For 12 point defects in crystals that contain germanium, the change in volume per atom and distance to the site's neighbours given here were calculated with PBEsol, using the unnamed plane-wave code.

| crystal | crystal structure | defect | change in volume (%) | mean distance to neighbours (Å) |
|---|---|---|---|---|
| V3Ge | Pm-3n | 16.7% Mo | 2.2 | 2.753 |
| PdPtSiGe | Pm | Au-doped, cell of 32 atoms | 0.8 | 2.735 |
| SiGe | Cm | 6.67% Bi | 2.1 | 2.688 |
| Ti2Si3Ge | C2 | Ga-doped, cell of 36 atoms | 0.1 | 2.682 |
| Ge2TeS | Cm | P-doped, −2% biaxial strain in the (100) plane, cell of 36 atoms | 0.2 | 2.499 |
| Si7Ge | Cm | 1.59% Al | 0.4 | 2.425 |
| SiGe6C | P3m1 | Ga-doped, cell of 32 atoms | −0.3 | 2.375 |
| HfWGeC | R3m | O-doped, cell of 28 atoms | 1.2 | 2.347 |
| GeSn6C5 | P3m1 | Ga-doped, cell of 36 atoms | −1.4 | 1.949 |
| Si5GeN8 | Pm | O-doped, cell of 42 atoms | 0.7 | 1.806 |
| Sr3GeO5 | P-43m | Al-doped, cell of 36 atoms | −0.8 | 1.775 |
| CaGe2O5 | Pbam | Si-doped, cell of 32 atoms | −1.5 | 1.757 |

Of all entries, the change in volume per atom is largest for V3Ge with 16.7% Mo and smallest for Si-doped CaGe2O5, the values being 2.2 % and −1.5 % respectively. A tendency can be seen for the change in volume per atom to be larger in those crystals whose distance to the site's neighbours is larger. Ga-doped Ti2Si3Ge and O-doped HfWGeC illustrate that the relation is not strict: Ga-doped Ti2Si3Ge has the larger distance to the site's neighbours of the two (2.682 Å against 2.347 Å), yet the smaller change in volume per atom (0.1 % against 1.2 %). For Ga-doped SiGe6C and O-doped HfWGeC the distance to the site's neighbours is nearly identical (2.375 Å and 2.347 Å), while the change in volume per atom differs noticeably (−0.3 % and 1.2 %).